# Films that contain oxygen: minimum direct gap, mean nearest-neighbour distance and surface energy

For 17 films that contain oxygen, the table gives the minimum direct gap, mean nearest-neighbour distance and surface energy as obtained from PBEsol calculations carried out with the unnamed plane-wave code.

| crystal | crystal structure | film | minimum direct gap (eV) | mean nearest-neighbour distance (Å) | surface energy (J/m²) |
|---|---|---|---|---|---|
| SrTaNO2(010) | Pmc2_1 | 23.0 Å | 1.40 | 2.052 | 1.8 |
| Li2O(311) | antifluorite | 18.0 Å | 2.98 | 1.907 | 1.5 |
| SrZnO2(010) | Pnma | 5.0 Å | 1.19 | 1.993 | 1.5 |
| Ga2O3(010) | Pbcn | 5.0 Å | 1.27 | 1.881 | 1.5 |
| SnO2(110) | Pbcn | 11.0 Å | 1.18 | 2.022 | 1.3 |
| In2O3(0001) | R-3c | 14.5 Å | 1.24 | 2.094 | 1.2 |
| MgBi2O6(100) | P4_2/mnm | 9.7 Å | 0.59 | 2.057 | 1.0 |
| LaSbO4(010) | Pbcn | 6.5 Å | 2.77 | 2.014 | 1.0 |
| NaBiO3(11-20) | R-3 | 8.4 Å | 0.96 | 2.116 | 0.9 |
| Na2Be2O3(001) | P2_1/c | 9.8 Å | 3.16 | 1.779 | 0.8 |
| ZnCdO2(11-20) | P3m1 | 5.1 Å | 1.13 | 1.950 | 0.8 |
| TiO2(001) | Pnma | 18.0 Å | 2.83 | 1.829 | 0.8 |
| LaTaO4(100) | I-4m2 | 6.0 Å | 2.22 | 1.992 | 0.7 |
| ZnSnO3(001) | C2/m | 11.8 Å | 1.69 | 1.945 | 0.7 |
| Ba4P2O(110) | Cmce | 13.0 Å | 1.02 | 2.774 | 0.6 |
| NbVO5(010) | Cm | 3.7 Å | 2.28 | 1.742 | 0.5 |
| Pb3O4(100) | Pbam | 17.0 Å | 1.41 | 2.228 | 0.3 |

Of the crystals listed, Na2Be2O3(001) has the largest minimum direct gap, 3.16 eV, and MgBi2O6(100) the smallest, 0.59 eV. On the whole, the mean nearest-neighbour distance is smaller where the minimum direct gap is larger. The trend does not hold for LaSbO4(010) and Ga2O3(010). With 2.77 eV, LaSbO4(010) has the larger minimum direct gap (against 1.27 eV for Ga2O3(010)), but its mean nearest-neighbour distance is larger: 2.014 Å against 1.881 Å. A further exception is found for Pb3O4(100) and ZnCdO2(11-20). The minimum direct gap of Pb3O4(100) is larger (1.41 eV against 1.13 eV), yet its mean nearest-neighbour distance is larger (2.228 Å against 1.950 Å).